The following 12 films that contain sulfur are shown with band gap, surface energy and ionisation energy. The calculations used LDA and were run in CP2K.

```
crystal          crystal structure    film  band gap (eV)  surface energy (J/m²)  ionisation energy (eV)
PbS(110)                 rock salt   8.3 Å            1.0                  0.452                    4.70
Ga2S3(010)                      Cc   6.3 Å            1.8                  0.626                    6.35
Ge2TeS(010)                     Cm   8.0 Å            0.8                  0.407                    5.01
CdS(10-10)               NiAs type   9.9 Å            0.6                  0.679                    5.87
Al2S3(0001)                   R-3c   5.4 Å            1.9                  0.648                    6.01
SnPbTeS(11-20)                 R3m   6.5 Å            0.3                  0.503                    4.62
Zn3Hg2SeS4(010)               Imm2   7.9 Å            1.0                  0.480                    5.38
HgSO4(100)                  Pmn2_1   6.6 Å            1.6                  0.473                    7.72
Cd2SeS(11-20)                 P3m1   8.4 Å            1.7                  0.423                    6.06
SnS(010)                      Pnma   8.1 Å            0.9                  0.572                    5.20
CdBiS2Cl(001)                 Pnma  18.8 Å            0.8                  0.594                    5.18
CaSO4(100)                    Cmcm   7.0 Å            5.7                  0.412                    7.78
```

The surface energy ranges from 0.407 J/m² for Ge2TeS(010) to 0.679 J/m² for CdS(10-10). The surface energy and the band gap show no clear relation here. Compare Ge2TeS(010) and CaSO4(100). Their surface energy is almost equal (0.407 J/m² and 0.412 J/m²), but their band gap is not (0.8 eV and 5.7 eV).